### Transverse speed of sound, elastic constant C33 and lattice parameter a of crystals of space group P31m: calculated values

Calculations with GFN1-xTB in tblite 0.8.0 provided the transverse speed of sound, elastic constant C33 and lattice parameter a of the 12 crystals of space group P31m collected in the following table.

| crystal | transverse speed of sound (km/s) | C33 (GPa) | a (Å) |
|---|---|---|---|
| In6As3P2N | 1.817 | 107.76 | 7.14 |
| ScIn5N6 | 2.021 | 125.29 | 6.00 |
| In6P5N | 2.287 | 123.41 | 7.12 |
| Si2GeSn | 2.778 | 139.94 | 7.13 |
| AlGa2In3P6 | 2.804 | 145.25 | 7.02 |
| Al6As3P2N | 3.102 | 138.58 | 6.61 |
| Al5GaP6 | 3.855 | 140.98 | 6.81 |
| TaSi5C6 | 4.201 | 360.93 | 5.55 |
| Si5PbC6 | 4.929 | 423.26 | 5.59 |
| ZrSi5C6 | 4.969 | 360.17 | 5.60 |
| B6As5N | 5.301 | 461.40 | 5.53 |
| Si5SnC6 | 5.461 | 434.56 | 5.51 |

The table shows a tendency for the elastic constant C33 to increase along with the transverse speed of sound, such that crystals with a higher transverse speed of sound mostly have a higher elastic constant C33. One deviation concerns In6P5N and ScIn5N6. The transverse speed of sound is higher for In6P5N, at 2.287 km/s against 2.021 km/s, but the elastic constant C33 of In6P5N, 123.41 GPa, is lower than that of ScIn5N6, 125.29 GPa. Among the crystals in the table, B6As5N has the highest elastic constant C33, at 461.40 GPa, and In6As3P2N has the lowest elastic constant C33, at 107.76 GPa. Among the crystals in the table, 4 contain carbon. Their mean elastic constant C33 is 394.73 GPa, compared with 172.83 GPa for the remainder.